Survey of minimum direct gaps in crystals that contain tantalum

Using CP2K with PBEsol, we computed the minimum direct gaps for a set of 11 crystals that contain tantalum, listed in the table that follows. The geometries used here come from an earlier relaxation with r2SCAN. Unlike the other columns, the mean atomic mass is taken straight from the formula.

| crystal | structure | mean atomic mass (u) | minimum direct gap (eV) |
|---|---|---|---|
| Cs2TaNbO6 | Fm-3m | 63.6 | 1.56 |
| Sr2TaGaO6 | I4/m | 52.2 | 4.13 |
| TaNbAl2O8 | C2 | 38.0 | 2.92 |
| La2TaNbO8 | C2 | 56.6 | 3.92 |
| Ta2O5 | Pbam | 63.1 | 2.99 |
| TaNbV2O10 | Pm | 38.3 | 1.89 |
| Sc2TaNbO8 | C2 | 41.0 | 3.55 |
| YTaO4 | P-4m2 | 55.6 | 2.83 |
| TaNb2VO10 | Cm | 41.3 | 1.19 |
| TaVIr2O8 | Cmm2 | 62.0 | 0.41 |
| Li2Ta2CdO7 | I4/mmm | 50.0 | 2.36 |

The largest minimum direct gap belongs to Sr2TaGaO6 and the smallest minimum direct gap to TaVIr2O8, with 4.13 eV and 0.41 eV respectively. The minimum direct gap does not follow the mean atomic mass in any obvious way here.